# Calculated distance to the site's neighbours, substitution energy and maximum atomic spin moment for vanadium-doped crystals

Listed below are 13 vanadium-doped crystals with their distance to the site's neighbours, substitution energy and maximum atomic spin moment, all calculated in VASP 6.6.1 with PBEsol.

\begin{tabular}{lrrrrr}
\hline
crystal & crystal structure & defect & mean distance to neighbours (Å) & substitution energy (eV) & max. spin moment of an atom (μB) \\
\hline
ScN & rock salt & V-doped, cell of 32 atoms & 2.1259 & 1.9 & 0.286 \\
TiSiO4 & F-43m & V-doped, cell of 24 atoms & 1.7469 & 1.9 & 0.708 \\
TiPtSn & half-Heusler & V-doped, cell of 24 atoms & 2.6561 & 1.8 & 1.295 \\
AlP & zinc blende & V-doped, cell of 54 atoms & 2.3538 & 1.7 & 1.732 \\
ZnCd3Se4 & P-43m & V-doped, cell of 32 atoms & 2.4669 & 1.5 & 2.293 \\
TaSi3C4 & P3m1 & V-doped, cell of 32 atoms & 1.9682 & 1.3 & 0.583 \\
MoO3 & ReO3 type & V-doped, cell of 32 atoms & 1.8739 & 1.0 & 0.028 \\
ZnSnP2 & I-42d & V-doped, cell of 32 atoms & 2.3138 & 0.7 & 1.035 \\
GaCuSe2 & I-42d & V-doped, cell of 32 atoms & 2.4135 & 0.7 & 1.853 \\
RbMnSb & P4/nmm & V-doped, −1.5\% biaxial strain in the (001) plane, cell of 24 atoms & 2.7149 & 0.5 & 3.722 \\
FeCo2Si & Heusler & V-doped, cell of 32 atoms & 2.4237 & -0.1 & 2.708 \\
MgCr5Se8 & F-43m & V-doped, cell of 28 atoms & 2.4331 & -0.3 & 3.555 \\
Cs2PtBr6 & Fm-3m & V-doped, cell of 36 atoms & 2.4725 & -2.0 & 1.069 \\
\hline
\end{tabular}

At 3.722 μB, the maximum atomic spin moment of V-doped RbMnSb is the largest in the table. That of V-doped MoO3, at 0.028 μB, is the smallest. As a rule, the distance to the site's neighbours is larger where the maximum atomic spin moment is larger, with some exceptions. V-doped FeCo2Si runs against this: its maximum atomic spin moment is larger than that of V-doped TiPtSn (2.708 μB against 1.295 μB), yet its distance to the site's neighbours is smaller (2.4237 Å against 2.6561 Å). The tendency also fails for V-doped GaCuSe2 compared with V-doped Cs2PtBr6. Although V-doped GaCuSe2 has a larger maximum atomic spin moment, 1.853 μB against 1.069 μB, its distance to the site's neighbours is smaller: 2.4135 Å against 2.4725 Å. The 3 crystals that contain selenium have a mean maximum atomic spin moment of 2.567 μB. The others average 1.317 μB.

Defect energies are given for neutral defects, with atoms exchanged with the pure elements.